The table lists 13 crystals that contain silicon. For each, it gives the elastic constant C44, longitudinal speed of sound, elastic constant C13 and formation energy. All values were calculated with PET-OMAD-S in UPET.

```
crystal,structure,C44 (GPa),longitudinal speed of sound (km/s),C13 (GPa),formation energy (eV/atom)
SiPb3S8,R-3m,16.95,3.2,25,-0.145
CuAgHgSiSe4,I-4,26.09,3.7,52,-0.254
Ti3SiS8,R-3m,26.64,5.4,27,-1.131
Si8GeSn,R3m,34.98,6.4,42,0.063
SiGe2Sn,P-4m2,35.88,4.5,46,0.061
MgSiAs2,I-42d,37.75,5.0,53,-0.284
HgSiN2,R3m,45.42,5.2,105,0.062
Si4GeSn,I-4m2,45.79,5.7,55,0.080
Ru3Si2,P-3m1,63.24,6.0,153,-0.356
YRu2Si2,I4/mmm,69.35,5.9,107,-0.937
Si3N4,P6_3/m,83.83,10.9,117,-1.253
WSiAs,P4/nmm,102.11,5.2,133,-0.175
Si3SnC4,R3m,115.94,9.1,67,0.112
```

The elastic constant C44 and the elastic constant C13 tend to rise together. A higher elastic constant C44 usually comes with a higher elastic constant C13. Some crystals may not follow. An exception is Si3SnC4 compared with Ru3Si2. Its elastic constant C44 is higher: 115.94 GPa versus 63.24 GPa. Its elastic constant C13 is lower: 67 GPa versus 153 GPa. Si3SnC4 has the highest elastic constant C44 in the table, at 115.94 GPa. SiPb3S8 has the lowest, at 16.95 GPa.